We look at 8 crystals of space group Imm2 in this table. The maximum instantaneous d-shell moment and quasiparticle mass enhancement were calculated with PBEsol+DMFT, using w2dynamics. The crystal structures were relaxed beforehand with a different method, PBEsol. The DMFT results are for the paramagnetic state at 600 K. The column for mean atomic mass needs no calculation. The formula gives it directly.

\begin{tabular}{lrrr}
\hline
crystal & max. instantaneous moment of a d shell (μB) & mean atomic mass (u) & mass enhancement \\
\hline
ZrTiNbN3 & 1.605 & 45.67 & 1.127 \\
ZrVMoN3 & 1.716 & 46.69 & 1.169 \\
ZrCrMoN3 & 2.006 & 46.87 & 1.373 \\
TiTaSiC3 & 1.498 & 48.82 & 1.034 \\
TiTaVC3 & 1.745 & 52.63 & 1.146 \\
ZrHfTiN3 & 1.446 & 59.93 & 1.139 \\
ZrWMoN3 & 1.687 & 68.84 & 1.086 \\
TiTaWC3 & 1.508 & 74.78 & 1.028 \\
\hline
\end{tabular}

The quasiparticle mass enhancement spans a range from 1.028 for TiTaWC3 to 1.373 for ZrCrMoN3. Crystals with a larger quasiparticle mass enhancement tend to have a larger maximum instantaneous d-shell moment as well. Take ZrHfTiN3 and ZrWMoN3. The quasiparticle mass enhancement of ZrHfTiN3 is larger, 1.139 against 1.086. But its maximum instantaneous d-shell moment is smaller, 1.446 μB against 1.687 μB. Among the crystals that contain molybdenum, 3 in all, the mean quasiparticle mass enhancement is 1.209. Among the others it is 1.095. These results say nothing about whether each crystal can be made. Some of them exist only on paper.